# Computed surface energy, work function and mean nearest-neighbour distance for films that contain tungsten

Using GPAW 26.7.0 with PBEsol, the surface energy, work function and mean nearest-neighbour distance were calculated for 17 films that contain tungsten, and the results are collected below.

| crystal | crystal structure | film | surface energy (J/m²) | work function (eV) | mean nearest-neighbour distance (Å) |
|---|---|---|---|---|---|
| WMoSi3Ge(010) | Amm2 | 6.8 Å | 2.325 | 4.37 | 2.54 |
| WMo3(010) | Immm | 4.4 Å | 3.115 | 4.52 | 2.56 |
| W2Si3Ge(010) | Amm2 | 9.1 Å | 2.350 | 4.44 | 2.53 |
| CoNiW2(110) | Pmmm | 6.4 Å | 2.981 | 5.20 | 2.55 |
| TaWN2(11-20) | P-6m2 | 7.2 Å | 2.502 | 4.58 | 2.11 |
| TaWMo(110) | I4mm | 6.7 Å | 3.357 | 4.78 | 2.68 |
| W2B(101) | I4/mcm | 9.0 Å | 3.704 | 4.45 | 2.31 |
| WP2(100) | C2/m | 3.7 Å | 1.752 | 4.72 | 2.42 |
| WMo(100) | Cmmm | 6.3 Å | 3.945 | 4.10 | 2.59 |
| ReW4(0001) | R-3m | 4.5 Å | 4.007 | 3.96 | 2.48 |
| NbWO4(010) | Cmmm | 3.5 Å | 1.443 | 5.11 | 1.96 |
| NbW(100) | Cmmm | 11.2 Å | 3.675 | 4.00 | 2.70 |
| W3Mo2(110) | C2/m | 4.2 Å | 3.466 | 4.35 | 2.47 |
| TaW(010) | Cmmm | 13.7 Å | 3.014 | 4.88 | 2.74 |
| WGe2(001) | I4/mmm | 4.1 Å | 1.728 | 4.56 | 2.64 |
| WMo2(001) | I4/mmm | 4.7 Å | 3.792 | 4.16 | 2.66 |
| WSiGe(100) | Cmcm | 4.6 Å | 2.137 | 4.59 | 2.56 |

Crystals with a higher surface energy tend to have a smaller work function. The tendency does not hold for CoNiW2(110) and WGe2(001). Although CoNiW2(110) has a higher surface energy (2.981 J/m², against 1.728 J/m² for WGe2(001)), its work function of 5.20 eV is larger than the 4.56 eV of WGe2(001). Averaged over the 4 crystals that contain germanium, the surface energy is 2.135 J/m². For the remaining crystals the mean is 3.135 J/m². In terms of surface energy, ReW4(0001) (4.007 J/m²) and NbWO4(010) (1.443 J/m²) mark the two ends of the range.